Using Quantum ESPRESSO at the PBEsol level, we obtained the maximum atomic spin moment and Fermi velocity of 7 crystals that contain molybdenum, as listed below.

```
crystal            max. spin moment of an atom (μB)  mean Fermi velocity (×10⁵ m/s)
TiMo (P4/mmm)                                  0.00                             4.0
FeMo (CsCl type)                               1.88                             3.8
CrMoN2 (R-3m)                                  2.18                             3.6
Ta2CoMo (Heusler)                              0.92                             3.4
CoNiMo (P3m1)                                  1.12                             3.1
Co2IrMo (P4/mmm)                               0.39                             2.9
ScMnCoMo (P4mm)                                1.03                             2.0
```

Within this set, the Fermi velocity shows no evident dependence on the maximum atomic spin moment.